Density of states near the Fermi level and work function of films that contain silicon

Using VASP with r2SCAN+rVV10, we computed the density of states near the Fermi level and work function of 8 films that contain silicon. The table gives the values. Structure relaxation had been done in advance, with r2SCAN.

| crystal | crystal structure | film | DOS within 0.2 eV of the Fermi level (states/eV per atom) | work function (eV) |
|---|---|---|---|---|
| PdPtSi2(010) | P2_1/m | 3.6 Å | 0.615 | 5.088 |
| MoSiGe(010) | Fdd2 | 8.8 Å | 0.502 | 4.393 |
| TiSiGe(001) | P2/c | 8.4 Å | 0.612 | 4.435 |
| TiIrSi2(001) | P2_1/m | 12.0 Å | 0.507 | 5.044 |
| NiSi(001) | Pmmn | 9.4 Å | 0.397 | 4.662 |
| CrMoSi2(001) | P2_1 | 9.4 Å | 0.665 | 4.048 |
| ScAuSi(11-20) | P-6m2 | 4.2 Å | 0.732 | 4.489 |
| FeSi2(110) | fluorite | 7.6 Å | 0.667 | 4.896 |

Of the crystals in the table, ScAuSi(11-20) had the highest density of states near the Fermi level (0.732 states/eV per atom) and NiSi(001) the lowest density of states near the Fermi level (0.397 states/eV per atom). In this table, the work function and the density of states near the Fermi level showed no clear relation to each other.